A table of band gap, maximum zone-centre phonon frequency without LO shift and formation energy for crystals of space group I4mm

For 9 crystals of space group I4mm, the band gap, maximum zone-centre phonon frequency without LO shift and formation energy were calculated with LDA using VASP, and the results are collected in the following table.

| crystal | band gap (eV) | max. phonon at Γ, no LO shift (cm⁻¹) | formation energy (eV/atom) |
|---|---|---|---|
| MoSiGe | 0.000 | 364.16 | -0.3883 |
| CaFe2AsP | 0.000 | 432.93 | -0.8879 |
| Cs2SnI5Br | 0.000 | 184.46 | -1.3183 |
| Sc3AlInN5 | 0.184 | 785.54 | -1.6153 |
| W3MoO12 | 0.312 | 1057.82 | -2.4335 |
| ZrTiSn2S2O4 | 0.426 | 723.25 | -2.1888 |
| ZrTiPb2S2O4 | 1.185 | 734.06 | -2.2237 |
| ZrTiPb2O6 | 2.081 | 821.89 | -2.7515 |
| Ca2ZrTiS2O4 | 2.164 | 786.92 | -3.0712 |

- A tendency can be seen for the band gap to be smaller in crystals whose formation energy is higher.
- Against this trend, ZrTiSn2S2O4 has a higher formation energy than W3MoO12 (-2.1888 eV/atom and -2.4335 eV/atom), but a band gap that is larger, 0.426 eV as opposed to 0.312 eV.
- Averaged over the 4 crystals that contain zirconium, the band gap is 1.464 eV. For the remaining crystals the mean is 0.099 eV.